Given: the volume per atom and effective hole mass of 10 crystals of space group Cmmm, as calculated with rev-vdW-DF2 in CP2K 2026.2. The mean atomic mass is not a calculated result. It follows from the formula.

<table>
<tr><th>crystal</th><th>volume per atom (Å³)</th><th>hole mass (mₑ)</th><th>mean atomic mass (u)</th></tr>
<tr><td>Na6BrCl5</td><td>23.20</td><td>1.322</td><td>33</td></tr>
<tr><td>Hf3GeO8</td><td>11.71</td><td>1.910</td><td>61</td></tr>
<tr><td>SnSiO4</td><td>10.18</td><td>1.555</td><td>35</td></tr>
<tr><td>Ti3GeO8</td><td>10.35</td><td>2.064</td><td>29</td></tr>
<tr><td>CaBrCl</td><td>30.65</td><td>2.030</td><td>52</td></tr>
<tr><td>GeSn3O8</td><td>11.96</td><td>1.625</td><td>46</td></tr>
<tr><td>PbBrCl</td><td>36.83</td><td>1.171</td><td>108</td></tr>
<tr><td>Ta2O5</td><td>13.73</td><td>2.028</td><td>63</td></tr>
<tr><td>Si3GeO8</td><td>8.41</td><td>1.340</td><td>24</td></tr>
<tr><td>SnBrCl</td><td>35.10</td><td>0.788</td><td>78</td></tr>
</table>

As a tendency, the volume per atom is larger where the mean atomic mass is higher. Hf3GeO8 and Na6BrCl5 go against it. Although the mean atomic mass of Hf3GeO8 (61 u) is higher than that of Na6BrCl5 (33 u), its volume per atom (11.71 Å³) is smaller than the 23.20 Å³ of Na6BrCl5. At 36.83 Å³, the volume per atom of PbBrCl is the largest. At 8.41 Å³, that of Si3GeO8 is the smallest.